Results for films with (110) faces: work function, surface energy and mean nearest-neighbour distance

Each of the 10 films with (110) faces in the table was calculated with PBEsol in VASP, and the table gives the resulting work function, surface energy and mean nearest-neighbour distance.

| crystal | crystal structure | film | work function (eV) | surface energy (J/m²) | mean nearest-neighbour distance (Å) |
|---|---|---|---|---|---|
| MgSc(110) | CsCl type | 10.1 Å | 3.8 | 1.147 | 3.071 |
| MgZrInRu(110) | P4mm | 6.9 Å | 4.2 | 1.496 | 2.753 |
| TiNbAl2Ru(110) | I4mm | 6.5 Å | 4.3 | 1.941 | 2.581 |
| Cu(110) | fcc | 8.8 Å | 4.5 | 1.879 | 2.462 |
| Al2Cu(110) | antifluorite | 6.1 Å | 4.5 | 1.433 | 2.478 |
| MnNi(110) | CsCl type | 6.1 Å | 4.6 | 2.041 | 2.432 |
| Co5Pd(110) | P4/mmm | 7.2 Å | 4.8 | 2.517 | 2.377 |
| Ga2RhRu(110) | Heusler | 10.6 Å | 4.8 | 1.907 | 2.551 |
| NiRu(110) | P4/mmm | 5.4 Å | 4.9 | 2.946 | 2.507 |
| CrB4(110) | Immm | 9.7 Å | 5.3 | 2.658 | 1.775 |

In work function, the table spans from MgSc(110), at 3.8 eV, up to CrB4(110), at 5.3 eV. Crystals with a larger work function tend to have a higher surface energy as well, though not in every case. The tendency does not hold for Cu(110) and TiNbAl2Ru(110). Although the work function of Cu(110) is larger (4.5 eV compared with 4.3 eV), its surface energy of 1.879 J/m² is lower than the 1.941 J/m² of TiNbAl2Ru(110).